This entry collects the gap between filled and empty levels and defect formation energy of 10 oxygen interstitials in crystals that contain oxygen. All values come from PBEsol calculations run in VASP 6.6.1.

```
crystal    crystal structure                            defect  gap between filled and empty levels (eV)  defect formation energy (eV)
Ni3TeO6                   R3  O interstitial, cell of 41 atoms                                      0.00                         2.385
SiGe2SnO8               C2/m  O interstitial, cell of 37 atoms                                      2.08                         2.478
Ge2N2O                Cmc2_1  O interstitial, cell of 31 atoms                                      2.16                         0.821
CdNiO2                  R-3m  O interstitial, cell of 33 atoms                                      0.00                         1.505
In2CdO4                 Imma  O interstitial, cell of 29 atoms                                      0.00                         1.576
PbO2                    Pbcn  O interstitial, cell of 25 atoms                                      0.00                         3.076
La2Ti2O7              Cmc2_1  O interstitial, cell of 45 atoms                                      2.83                         0.970
ZrHfO4                I4_1md  O interstitial, cell of 25 atoms                                      3.52                         1.115
LaYO3                   P3m1  O interstitial, cell of 31 atoms                                      3.74                         0.316
SnO2                P4_2/mnm  O interstitial, cell of 25 atoms                                      0.95                         4.897
```

Crystals with a higher defect formation energy tend to have a smaller gap between filled and empty levels, though the trend is not strict. Compare the O interstitial in SiGe2SnO8 with the O interstitial in CdNiO2. The former has the higher defect formation energy, 2.478 eV against 1.505 eV, but its gap between filled and empty levels is larger, 2.08 eV against 0.00 eV. All defects are treated as neutral, with energies given for atoms exchanged with the pure elements.